Calculations with PBEsol in GPAW 26.7.0 yielded the mean nearest-neighbour distance, work function and surface energy of 15 films that contain silicon, which are listed below.

```
crystal         crystal structure    film  mean nearest-neighbour distance (Å)  work function (eV)  surface energy (J/m²)
CoNiSiGe(110)                Pmm2   4.4 Å                                2.309                 4.9                  1.282
PtIrSi2(100)               Pmn2_1   3.5 Å                                2.370                 4.7                  1.698
Co2SiGe(001)                 P2_1   4.5 Å                                2.272                 4.7                  2.159
Si3Ge3SnC(010)                 Cm   9.6 Å                                2.166                 4.7                  1.159
Pd2SiGe(100)               Pmn2_1   6.9 Å                                2.409                 4.6                  1.460
HfSi2(100)                   Cmcm   9.1 Å                                2.523                 4.6                  2.143
WSiGe(100)                   Cmmm   9.2 Å                                2.546                 4.5                  2.165
MoSi2(001)                 I4/mmm  15.6 Å                                2.559                 4.5                  2.614
WMoSi4(010)                  Cmmm   3.9 Å                                2.493                 4.5                  2.635
TiNbSi2(010)                 Cmmm   6.7 Å                                2.573                 3.9                  1.509
TiSi(100)                    Cmmm  10.9 Å                                2.615                 3.9                  1.743
HfTiSi2(010)               P2_1/m   7.4 Å                                2.486                 3.8                  2.109
ScSi(001)                    Cmcm  12.7 Å                                2.567                 3.7                  1.618
SrSi2(100)               I4_1/amd   8.8 Å                                2.586                 3.2                  0.891
YAgSi(10-10)                P-62m  12.0 Å                                2.727                 3.0                  1.673
```

The work function and the surface energy appear to be unrelated in this table. The surface energy is highest for WMoSi4(010) (2.635 J/m²) and lowest for SrSi2(100) (0.891 J/m²).